**Calculated change in volume per atom, distance to the site's neighbours and maximum gap near the Fermi level of antimony-doped crystals**

I calculated the change in volume per atom, distance to the site's neighbours and maximum gap near the Fermi level of 15 antimony-doped crystals with r2SCAN, using the unnamed plane-wave code, and the values are collected below.

| crystal | crystal structure | defect | change in volume (%) | mean distance to neighbours (Å) | max. gap near the Fermi level (eV) |
|---|---|---|---|---|---|
| MgZn3Te4 | Pmm2 | Sb-doped, cell of 32 atoms | 2.909 | 3.0469 | 0.56 |
| Zr2HfTiO8 | C222 | Sb-doped, cell of 36 atoms | 0.028 | 2.0553 | 3.01 |
| Si9Ge5 | R3m | Sb-doped, cell of 42 atoms | 0.993 | 2.5926 | 0.74 |
| ThS2 | Pnma | Sb-doped, cell of 24 atoms | 3.233 | 3.3229 | 0.59 |
| SiGe | P-6m2 | Sb-doped, +0.8% biaxial strain in the (0001) plane, cell of 36 atoms | 0.621 | 2.6014 | 0.55 |
| MgCd2Hg2Te5 | I-4m2 | Sb-doped, cell of 30 atoms | -0.279 | 2.7386 | 0.55 |
| Ag2SO3 | P2_1/c | Sb-doped, cell of 48 atoms | 1.327 | 1.9335 | 2.25 |
| AlN | wurtzite | Sb-doped, cell of 72 atoms | 1.679 | 2.2338 | 2.52 |
| Ga2In2AsP3 | Cmm2 | Sb-doped, cell of 32 atoms | 1.488 | 2.6619 | 0.87 |
| PbS | rock salt | Sb-doped, cell of 32 atoms | 0.289 | 2.9195 | 0.69 |
| AgCSN | C2/c | Sb-doped, cell of 32 atoms | 2.703 | 2.1082 | 1.80 |
| Mg4TeS3 | Pm | Sb-doped, cell of 32 atoms | -0.050 | 2.7899 | 1.52 |
| ZrSiO4 | I4_1/amd | Sb-doped, cell of 48 atoms | 0.510 | 2.2432 | 2.53 |
| PbTiO3 | P4mm | Sb-doped, +2% biaxial strain in the (001) plane, cell of 40 atoms | -1.016 | 1.9941 | 2.37 |
| SiC | P6_3mc | Sb-doped, cell of 32 atoms | 3.014 | 2.0611 | 2.51 |

- The maximum gap near the Fermi level and the distance to the site's neighbours tend to run against each other: a larger maximum gap near the Fermi level mostly comes with a smaller distance to the site's neighbours.
- This does not hold for Sb-doped ZrSiO4 and Sb-doped Ag2SO3. With 2.53 eV against 2.25 eV, Sb-doped ZrSiO4 has the larger maximum gap near the Fermi level, yet its distance to the site's neighbours is larger: 2.2432 Å against 1.9335 Å.
- For the 4 crystals that contain oxygen, the maximum gap near the Fermi level averages 2.54 eV, while the others average 1.17 eV.